The table below collects the band gap and ionisation energy for 9 films that contain sodium. Every value comes from an LDA calculation carried out in SIESTA. The geometries come from an earlier relaxation with PBEsol and were kept as they were for the present calculations.

```
crystal          crystal structure    film  band gap (eV)  ionisation energy (eV)
NaLiSb2Se4(010)                 Cm  14.3 Å           0.35                    4.99
NaLi2H3(10-10)               P-3m1   7.9 Å           2.32                    3.53
NaLi5P2(11-20)                P3m1  10.8 Å           1.13                    3.26
K3Na2Cl5(100)                 Immm   8.3 Å           4.29                    5.72
Na2PS3(110)                   C2/m  16.7 Å           2.68                    4.82
Na2SO4(010)                   Fddd   9.8 Å           4.37                    6.69
NaBH4(001)                P4_2/nmc   5.8 Å           6.13                    6.88
K4NaCl5(010)                  Immm  12.3 Å           4.98                    6.24
NaSi2N3(110)                Cmc2_1   4.8 Å           3.01                    4.33
```

Among the crystals listed, the largest band gap belongs to NaBH4(001) (6.13 eV) and the smallest band gap to NaLiSb2Se4(010) (0.35 eV). As a rule, though not without exceptions, the crystals whose ionisation energy is higher are also those whose band gap is larger. Set against NaLi2H3(10-10), NaLiSb2Se4(010) breaks the pattern: with 4.99 eV its ionisation energy is higher than the 3.53 eV of NaLi2H3(10-10), but with 0.35 eV its band gap is smaller than the 2.32 eV of NaLi2H3(10-10).